Computed minimum direct gaps for a set of crystals of four elements

We report the minimum direct gaps of 10 crystals of four elements, calculated at the evGW0@r2SCAN level with VASP 6.6.1. All structures had been optimised with r2SCAN before the present calculations. The mean atomic mass listed in the table is obtained from the composition alone and not from the calculations.

| crystal | structure | minimum direct gap (eV) | mean atomic mass (u) |
|---|---|---|---|
| Ca2ZrTiO6 | P4/mmm | 4.45 | 32 |
| Sc2AlInN4 | C2/m | 3.22 | 36 |
| SrCaZr2O6 | P4/mmm | 5.50 | 41 |
| Y2CuAgO4 | P-6m2 | 3.72 | 52 |
| AlCu2BSe4 | I-4 | 2.37 | 60 |
| Ba2ZrHfO6 | Fm-3m | 5.20 | 64 |
| GaAg2BiS4 | I-42m | 1.87 | 78 |
| HfSnPb2O6 | P4/mmm | 2.89 | 81 |
| CuAgBi2O4 | P-6m2 | 2.19 | 82 |
| AlGaIn2Te4 | I-42m | 0.58 | 105 |

On the whole, the data show an inverse tendency, with a smaller minimum direct gap mostly found alongside a higher mean atomic mass. Ba2ZrHfO6 and Sc2AlInN4 run counter to this tendency. The mean atomic mass of Ba2ZrHfO6 (64 u) exceeds that of Sc2AlInN4 (36 u), whereas the minimum direct gap of Ba2ZrHfO6 (5.20 eV) is larger than that of Sc2AlInN4 (3.22 eV). Another deviation concerns SrCaZr2O6 and Ca2ZrTiO6. Although the mean atomic mass of SrCaZr2O6 is higher (41 u versus 32 u), its minimum direct gap is larger (5.50 eV versus 4.45 eV). Of the crystals considered, SrCaZr2O6 has the largest minimum direct gap, at 5.50 eV, whereas AlGaIn2Te4 has the smallest, at 0.58 eV. These calculations give no indication of whether each crystal can be synthesised, and some of them have so far been proposed only on paper.